# Ionisation energy and band gap of films with (110) faces that contain fluorine

The table lists the ionisation energy and band gap of 10 films with (110) faces that contain fluorine, as calculated with PBE in GPAW.

| crystal | crystal structure | film | ionisation energy (eV) | band gap (eV) |
|---|---|---|---|---|
| K2SiF6(110) | Fm-3m | 11.7 Å | 8.3 | 6.7 |
| SrCa2F6(110) | Immm | 13.0 Å | 7.9 | 6.5 |
| Cs2GeF6(110) | Fm-3m | 6.5 Å | 7.9 | 6.0 |
| SrF2(110) | fluorite | 10.4 Å | 6.4 | 5.4 |
| Na2BrF(110) | P4/mmm | 11.2 Å | 6.5 | 4.4 |
| Na4H3F(110) | P4/mmm | 9.6 Å | 4.3 | 3.4 |
| CdF2(110) | fluorite | 3.9 Å | 7.8 | 3.2 |
| Cs2ScInF6(110) | Fm-3m | 10.0 Å | 5.3 | 3.0 |
| Pb2ClOF(110) | Cmme | 10.6 Å | 5.6 | 2.7 |
| Cs2TlFeF6(110) | Fm-3m | 6.6 Å | 5.4 | 1.6 |

- Crystals with a larger band gap tend to have a higher ionisation energy as well.
- This does not hold for Na4H3F(110) and Pb2ClOF(110). The band gap of Na4H3F(110) is larger, 3.4 eV against 2.7 eV, while its ionisation energy is lower, 4.3 eV against 5.6 eV.
- A further exception is found for SrF2(110) and CdF2(110): the band gap of SrF2(110) is larger (5.4 eV against 3.2 eV), yet its ionisation energy is lower than that of CdF2(110) (6.4 eV against 7.8 eV).